Table of mean nearest-neighbour distance, density and formation energy for crystals of space group P3m1

This page collects mean nearest-neighbour distance, density and formation energy for 15 crystals of space group P3m1. All values come from PET-OMat-S calculations in UPET.

```
crystal       mean nearest-neighbour distance (Å)  density (g/cm³)  formation energy (eV/atom)
ZrTiN2                                      2.200            6.373                       -1.75
Zn3Pb5SeS7                                  2.590            5.460                       -0.50
AlGa3As2P2                                  2.416            4.177                       -0.41
Cs2Ta2Se3S3                                 2.679            5.040                       -1.09
LuCuBrN                                     2.157            7.413                       -1.01
In2Cu3Ag                                    2.652            8.385                        0.19
Cu6SeS5                                     2.237            4.889                       -0.18
MgSiP2                                      2.293            2.195                       -0.23
GaAlSb2                                     2.692            4.684                       -0.14
Pd2Pt2Te2SeS                                2.696            9.982                       -0.20
Si4GeSnC4                                   1.971            4.374                        0.28
AlGaIn4N6                                   2.052            6.141                       -0.22
Al2Ga2AsN3                                  2.014            4.782                       -0.61
SiGeSn3C3                                   2.052            5.780                        0.44
Al2InAs3                                    2.507            4.280                       -0.37
```

Across the table, formation energy and mean nearest-neighbour distance vary without a clear pattern between them. At the top of the range for formation energy stands SiGeSn3C3 with 0.44 eV/atom. At the bottom stands ZrTiN2 with -1.75 eV/atom.

Keep in mind that the calculations do not tell us which of these crystals can be made. Some of them exist only on paper.